The table below lists the ionisation energy, band gap, mean nearest-neighbour distance and electron affinity of 8 films that contain zinc, as calculated with PBEsol in VASP 6.6.1.

| crystal | crystal structure | film | ionisation energy (eV) | band gap (eV) | mean nearest-neighbour distance (Å) | electron affinity (eV) |
|---|---|---|---|---|---|---|
| ZnO(110) | zinc blende | 9.7 Å | 6.0 | 1.117 | 1.9246 | 4.912 |
| CaZn2P2(11-20) | P-3m1 | 6.0 Å | 4.3 | 0.735 | 2.4643 | 3.551 |
| ZnSe(11-20) | wurtzite | 6.0 Å | 5.9 | 2.320 | 2.3908 | 3.598 |
| Zn2CdSeS2(100) | Imm2 | 5.9 Å | 5.8 | 1.888 | 2.3470 | 3.869 |
| Zn2TeSe(11-20) | P3m1 | 8.3 Å | 5.5 | 1.939 | 2.4464 | 3.586 |
| MgZnO2(11-20) | R-3m | 6.0 Å | 4.9 | 1.068 | 2.0014 | 3.829 |
| ZnCdSeS(010) | Pmc2_1 | 21.1 Å | 5.6 | 1.224 | 2.4084 | 4.407 |
| MgZn2CdS4(010) | Cm | 7.8 Å | 6.2 | 2.515 | 2.3163 | 3.728 |

At 2.4643 Å, the mean nearest-neighbour distance of CaZn2P2(11-20) is the largest in this set. That of ZnO(110), at 1.9246 Å, is the smallest. As a rule, though not without exceptions, the crystals with the larger electron affinity are those with the smaller mean nearest-neighbour distance. One exception is ZnCdSeS(010), compared with MgZn2CdS4(010). Although the electron affinity of ZnCdSeS(010) is larger (4.407 eV against 3.728 eV), its mean nearest-neighbour distance (2.4084 Å) is larger than that of MgZn2CdS4(010) (2.3163 Å).